The table below lists the surface energy, work function, maximum atomic spin moment and density of states near the Fermi level of 10 films that contain germanium. I calculated all values with PBE in the unnamed plane-wave code.

```
crystal          crystal structure    film  surface energy (J/m²)  work function (eV)  max. spin moment of an atom (μB)  DOS within 0.2 eV of the Fermi level (states/eV per atom)
Mn2SiGe(100)                  P2_1  13.8 Å                  1.477                4.30                               2.8                                                       0.65
NbFe6Ge6(10-11)             P6/mmm   3.8 Å                  1.303                4.54                               2.4                                                       0.86
Fe3Ge(111)              Cu3Au type   8.4 Å                  1.530                4.62                               2.3                                                       0.68
MnFeGe4(100)                  I422   8.9 Å                  1.366                4.50                               2.6                                                       0.72
NbMnGe4(100)                  C2/m   8.4 Å                  0.865                4.45                               2.3                                                       0.67
TiAgGe(10-10)                P-62m   5.8 Å                  1.300                3.85                               0.3                                                       0.94
Co3Ge2(11-20)                P-6m2   3.9 Å                  1.296                4.72                               1.3                                                       1.26
FeGe(001)                    P2_13   4.7 Å                  1.074                4.50                               2.2                                                       0.87
CeCu2Ge2(100)               I4/mmm   4.2 Å                  1.266                3.99                               0.9                                                       1.52
MnFeGe2(001)                  P2_1  14.1 Å                  1.422                4.42                               2.5                                                       0.64
```

The density of states near the Fermi level and the maximum atomic spin moment tend to move in opposite directions: where the density of states near the Fermi level is higher, the maximum atomic spin moment is mostly smaller. Not every pair follows this. For MnFeGe4(100) the density of states near the Fermi level is 0.72 states/eV per atom and for NbMnGe4(100) it is 0.67 states/eV per atom, so MnFeGe4(100) has the higher density of states near the Fermi level, yet the maximum atomic spin moment of MnFeGe4(100), 2.6 μB, is larger than that of NbMnGe4(100), 2.3 μB. The maximum atomic spin moment is largest for Mn2SiGe(100), with 2.8 μB, and smallest for TiAgGe(10-10), with 0.3 μB.